Below you'll find minimum direct gaps for 6 crystals that contain sulfur. These are calculated values. I used the unnamed code with HSE06+D3(BJ)-ATM. The structures were relaxed first, with r2SCAN. These calculations used them as they were. The mean atomic mass isn't a calculated result. It follows from the formula.

| crystal | structure | mean atomic mass (u) | minimum direct gap (eV) |
|---|---|---|---|
| GaInS3 | R32 | 56.1 | 1.5 |
| MoTeS | R3m | 85.2 | 1.8 |
| Ca3SiS | P3m1 | 36.1 | 1.4 |
| Cd4SeS3 | Pm | 78.1 | 1.8 |
| Zn4SeS3 | Pm | 54.6 | 2.9 |
| HfTeS | R3m | 112.7 | 1.4 |

In this set, mean atomic mass and minimum direct gap look unrelated.